### Oxygen vacancies in crystals that contain oxygen: outward shift of the neighbours and maximum gap near the Fermi level

For 10 oxygen vacancies in crystals that contain oxygen we have calculated the outward shift of the neighbours and maximum gap near the Fermi level with PBE, using Quantum ESPRESSO 7.5, and the results are collected in the following table.

```
crystal	crystal structure	defect	mean outward shift of neighbours (Å)	max. gap near the Fermi level (eV)
ZrTi2Pb3O9	Cmm2	O vacancy (next to 2 Ti), cell of 29 atoms	0.13	1.16
CaV2O6	C2/m	O vacancy (site 1 of 3), cell of 26 atoms	0.12	1.98
ScNbO4	Pmc2_1	O vacancy (site 2 of 4), cell of 23 atoms	0.08	2.78
BaZrO3	Cmmm	O vacancy (site 2 of 2), +1.2% biaxial strain in the (110) plane, cell of 29 atoms	0.03	2.52
YTaO4	P2/c	O vacancy (4-fold site), cell of 23 atoms	-0.03	2.30
MgZn5O6	P3m1	O vacancy (site 3 of 6), cell of 35 atoms	-0.07	0.61
MgZnO2	R3m	O vacancy (next to 1 Mg and 3 Zn), +3% biaxial strain in the (0001) plane, cell of 27 atoms	-0.08	1.64
Zn3CdO4	P3m1	O vacancy (site 1 of 4), cell of 31 atoms	-0.13	0.46
Si3GeO8	C2	O vacancy (site 2 of 4), cell of 23 atoms	-0.32	4.53
TiSiO4	P-6m2	O vacancy (next to 2 Si), cell of 35 atoms	-0.36	3.36
```

The outward shift of the neighbours ranges from -0.36 Å for the O vacancy in TiSiO4 up to 0.13 Å for the O vacancy in ZrTi2Pb3O9. Within this set of crystals, the outward shift of the neighbours and the maximum gap near the Fermi level vary without any clear connection between them.